**Results for crystals of space group Pmc2_1: volume per atom, density and formation energy**

This section reports volume per atom, density and formation energy of 9 crystals of space group Pmc2_1, computed with r2SCAN in VASP.

| crystal | volume per atom (Å³) | density (g/cm³) | formation energy (eV/atom) |
|---|---|---|---|
| MgZnSe2 | 24.504 | 4.20 | -1.1454 |
| ZnCd3Se4 | 27.225 | 5.48 | -0.7699 |
| Nb3BC | 12.232 | 8.19 | -0.5108 |
| CoPdGe2 | 14.432 | 8.94 | -0.2729 |
| NiRuGe2 | 14.006 | 9.04 | -0.2822 |
| PdRuGe2 | 15.344 | 9.54 | -0.3699 |
| VPt2Si3 | 14.291 | 10.17 | -0.6302 |
| Pt2WSi3 | 14.759 | 12.34 | -0.5530 |
| Pt4Si3Ge | 15.447 | 12.59 | -0.6329 |

At the upper end of the density range is Pt4Si3Ge with 12.59 g/cm³. At the lower end is MgZnSe2 with 4.20 g/cm³. Sorting the crystals by formation energy gives no systematic ordering of the density. For the 3 crystals in the table that contain silicon, the density averages 11.70 g/cm³. The remaining crystals average 7.56 g/cm³.